# Mean nearest-neighbour distance, formation energy and density across crystals of space group Cmmm

I calculated the mean nearest-neighbour distance, formation energy and density for 12 crystals of space group Cmmm with PBEsol, using GPAW 26.7.0, and put the results in the table below.

```json
[
  {"crystal": "MnPt7", "mean nearest-neighbour distance (Å)": 2.7172, "formation energy (eV/atom)": -0.14, "density (g/cm³)": 19.92},
  {"crystal": "NbMo3", "mean nearest-neighbour distance (Å)": 2.7010, "formation energy (eV/atom)": -0.06, "density (g/cm³)": 10.02},
  {"crystal": "HfWO4", "mean nearest-neighbour distance (Å)": 2.0219, "formation energy (eV/atom)": -2.53, "density (g/cm³)": 9.92},
  {"crystal": "Mn3Zn4Cu", "mean nearest-neighbour distance (Å)": 2.5628, "formation energy (eV/atom)": 0.07, "density (g/cm³)": 8.04},
  {"crystal": "Co3Si2Ge", "mean nearest-neighbour distance (Å)": 2.3844, "formation energy (eV/atom)": -0.35, "density (g/cm³)": 7.66},
  {"crystal": "NbRuO4", "mean nearest-neighbour distance (Å)": 1.9940, "formation energy (eV/atom)": -1.89, "density (g/cm³)": 6.50},
  {"crystal": "HfTi2VO8", "mean nearest-neighbour distance (Å)": 1.9469, "formation energy (eV/atom)": -2.97, "density (g/cm³)": 5.83},
  {"crystal": "Co3RuSi8", "mean nearest-neighbour distance (Å)": 2.3110, "formation energy (eV/atom)": -0.49, "density (g/cm³)": 5.29},
  {"crystal": "InCuF4", "mean nearest-neighbour distance (Å)": 2.1169, "formation energy (eV/atom)": -1.89, "density (g/cm³)": 5.13},
  {"crystal": "SrZn2", "mean nearest-neighbour distance (Å)": 2.8231, "formation energy (eV/atom)": -0.19, "density (g/cm³)": 5.02},
  {"crystal": "LuSc2F9", "mean nearest-neighbour distance (Å)": 2.0229, "formation energy (eV/atom)": -3.96, "density (g/cm³)": 3.49},
  {"crystal": "KAl2TlCl8", "mean nearest-neighbour distance (Å)": 2.5046, "formation energy (eV/atom)": -1.48, "density (g/cm³)": 3.15}
]
```

- Mn3Zn4Cu has the highest formation energy in the table (0.07 eV/atom), and LuSc2F9 has the lowest formation energy (−3.96 eV/atom).
- Going up in formation energy, the mean nearest-neighbour distance mostly goes up as well: a higher formation energy tends to come with a larger mean nearest-neighbour distance.
- It doesn't hold for Mn3Zn4Cu and SrZn2. With 0.07 eV/atom against −0.19 eV/atom, Mn3Zn4Cu has the higher formation energy of the two, yet its mean nearest-neighbour distance (2.5628 Å) is smaller than that of SrZn2 (2.8231 Å).
- The mean formation energy is −2.46 eV/atom among the 3 crystals that contain oxygen and −0.94 eV/atom among the remaining ones.